### Table of mean nearest-neighbour distance and band gap for single layers that contain sulfur

Below are 15 single layers that contain sulfur. For each one, unnamed-code calculations at the r2SCAN level give the mean nearest-neighbour distance and band gap shown.

<table>
<tr><th>crystal</th><th>mean nearest-neighbour distance (Å)</th><th>band gap (eV)</th></tr>
<tr><td>W4S3O5</td><td>2.1148</td><td>1.5</td></tr>
<tr><td>ZrS3</td><td>2.3387</td><td>1.5</td></tr>
<tr><td>GaNiS2Br2</td><td>2.3664</td><td>0.0</td></tr>
<tr><td>ReMoS4</td><td>2.3829</td><td>0.0</td></tr>
<tr><td>WSeS</td><td>2.4535</td><td>1.8</td></tr>
<tr><td>Ta3NbS8</td><td>2.4691</td><td>0.0</td></tr>
<tr><td>Ga2TeS</td><td>2.4696</td><td>1.4</td></tr>
<tr><td>Ga3Te2S</td><td>2.4705</td><td>2.0</td></tr>
<tr><td>Ta2Sn4TeSeS10</td><td>2.5007</td><td>0.0</td></tr>
<tr><td>Ga2In2Te2SeS</td><td>2.5187</td><td>1.7</td></tr>
<tr><td>As6Te4Se4S</td><td>2.5513</td><td>1.1</td></tr>
<tr><td>HfWTe3S</td><td>2.6082</td><td>0.0</td></tr>
<tr><td>Bi2Sb2Te2SeS3</td><td>2.7214</td><td>1.3</td></tr>
<tr><td>Sb6Te4Se4S</td><td>2.8998</td><td>0.9</td></tr>
<tr><td>Bi6Te4Se4S</td><td>2.9758</td><td>1.2</td></tr>
</table>

If you sort by mean nearest-neighbour distance, the band gaps come out with no clear pattern. Ga2TeS and Ta2Sn4TeSeS10 have nearly the same mean nearest-neighbour distance (2.4696 Å and 2.5007 Å) but clearly different band gaps: 1.4 eV and 0.0 eV. Of all entries, Bi6Te4Se4S shows the largest mean nearest-neighbour distance (2.9758 Å) and W4S3O5 the smallest (2.1148 Å).